# A table of density of states near the Fermi level, net spin moment per atom and degree of spin polarisation near the Fermi level for crystals of space group P-4m2

Below you will find 8 crystals of space group P-4m2. Their density of states near the Fermi level, net spin moment per atom and degree of spin polarisation near the Fermi level were calculated with PBEsol, and VASP was the program used. As a preparation step, all crystal structures were relaxed with PBE. Unlike the other columns, the mean atomic mass comes from the formula alone, not from the calculations.

| crystal | DOS within 0.2 eV of the Fermi level (states/eV per atom) | net moment per atom (μB) | degree of spin polarisation (%) | mean atomic mass (u) |
|---|---|---|---|---|
| V3Mn3Ga2N2 | 0.85 | 0.384 | 3.84 | 48.51 |
| CrFeNi3Pt3 | 1.18 | 1.002 | 20.59 | 108.64 |
| TiFeNi3Pt3 | 0.56 | 0.660 | 63.12 | 108.13 |
| Mn3Zn2Cr3C2 | 0.90 | 1.086 | 20.72 | 47.56 |
| FeNi3PdPt3 | 1.01 | 0.796 | 40.03 | 115.45 |
| TaCo3Rh3W | 0.83 | 0.020 | 2.76 | 106.29 |
| FeCoNi3Pt3 | 1.21 | 1.036 | 67.96 | 109.51 |
| TiNbO4 | 0.67 | 0.151 | 85.54 | 34.13 |

One trend stands out: when the density of states near the Fermi level is higher, the net spin moment per atom is in most cases larger too. Looking closely, CrFeNi3Pt3 and Mn3Zn2Cr3C2 do not fit the pattern. The density of states near the Fermi level is 1.18 states/eV per atom for CrFeNi3Pt3 and 0.90 states/eV per atom for Mn3Zn2Cr3C2, while the net spin moment per atom is 1.002 μB for CrFeNi3Pt3 and 1.086 μB for Mn3Zn2Cr3C2, so the net spin moment per atom of CrFeNi3Pt3 is smaller. Among these crystals, FeCoNi3Pt3 has the highest density of states near the Fermi level (1.21 states/eV per atom). The lowest value, 0.56 states/eV per atom, is found for TiFeNi3Pt3.